Computed shear modulus, longitudinal speed of sound and Debye temperature for a set of crystals of space group Pmmm

Calculations with PET-OMat-S in UPET supply the shear modulus, longitudinal speed of sound and Debye temperature of the 11 crystals of space group Pmmm shown below.

| crystal | shear modulus (GPa) | longitudinal speed of sound (km/s) | elastic Debye temperature (K) |
|---|---|---|---|
| IrRuWMo | 144 | 5.596 | 406.5 |
| NiIr | 119 | 5.078 | 384.7 |
| FeNiPt2 | 114 | 4.653 | 375.1 |
| Sc4GaInN6 | 113 | 7.944 | 671.2 |
| CoNiMo2 | 103 | 6.164 | 456.4 |
| CuRh3 | 99 | 5.530 | 410.8 |
| MnCoNiPt | 97 | 4.505 | 397.5 |
| TaNbAl12W2 | 77 | 6.027 | 457.3 |
| ZnNi2Re | 73 | 4.911 | 351.4 |
| AlNi2Cu2IrMo2 | 68 | 5.308 | 362.6 |
| PdPt3 | 40 | 3.870 | 198.6 |

Of the crystals in the table, Sc4GaInN6 has the highest longitudinal speed of sound, at 7.944 km/s, and PdPt3 the lowest, at 3.870 km/s. Taken as a whole, the table shows a higher longitudinal speed of sound for crystals whose Debye temperature is higher. The tendency does not hold for MnCoNiPt and AlNi2Cu2IrMo2. With a Debye temperature of 397.5 K, MnCoNiPt lies above AlNi2Cu2IrMo2 at 362.6 K, yet the longitudinal speed of sound of MnCoNiPt is lower, with 4.505 km/s against 5.308 km/s. Taking separately the 3 crystals that contain platinum, one obtains a mean longitudinal speed of sound of 4.343 km/s. The remaining crystals give 5.820 km/s.